This table lists the formation energy, band gap and density of 19 crystals that contain magnesium. We calculate all values with r2SCAN in VASP 6.6.1.

```
crystal	structure	formation energy (eV/atom)	band gap (eV)	density (g/cm³)
Mg2AlCuS4	I-42m	-1.3070	2.6	2.720
CaMgNF	I-4m2	-2.0414	1.3	3.017
MgZnTe2	Cm	-0.7974	2.3	4.600
Mg2SiGeO6	C2/m	-2.5563	4.5	4.738
Mg2SiSnO6	R3	-2.6434	4.4	4.870
MgCdO2	Pm	-1.9961	1.1	4.994
Mg3Sn2As2O2	I4/mmm	-0.9850	0.0	5.101
Mg3Zn3Ga4N8	C2	-0.4410	1.5	5.186
CaMg2BiN	P4/mmm	-0.8191	0.0	5.403
MgZn5Cd2O8	Pm	-1.6665	0.9	5.672
Mg2InPd	F-43m	-0.4027	0.0	6.149
MgSnBi2	R3m	-0.0317	0.0	6.248
Mg4Bi2O	I4/mmm	-0.9840	0.2	6.250
Mg2TlCd	F-43m	0.0781	0.0	6.488
MgCdWGeO6	R3	-1.9959	1.9	6.542
MgIn2O4	I4/mmm	-1.7359	0.0	6.577
MgCd3O4	Cmmm	-1.6413	0.5	7.183
Mg4Ag3Au	Im-3m	-0.3258	0.0	7.220
MgHg2O3	P3m1	-1.0737	0.0	8.500
```

- At 8.500 g/cm³, the density of MgHg2O3 is the highest in the table. Mg2AlCuS4 sits at the other end with 2.720 g/cm³.
- The band gap and the density tend to move in opposite directions: a larger band gap usually comes with a lower density.
- MgCdWGeO6 breaks the pattern relative to Mg3Sn2As2O2. Its band gap is larger (1.9 eV against 0.0 eV), while its density is higher (6.542 g/cm³ against 5.101 g/cm³).
- MgCd3O4 also breaks the tendency: its band gap of 0.5 eV is larger than the 0.0 eV of CaMg2BiN, yet its density of 7.183 g/cm³ is higher than the 5.403 g/cm³ of CaMg2BiN.
- Averaged over the 3 crystals that contain nitrogen, the density comes to 4.535 g/cm³. The other crystals give a mean of 5.866 g/cm³.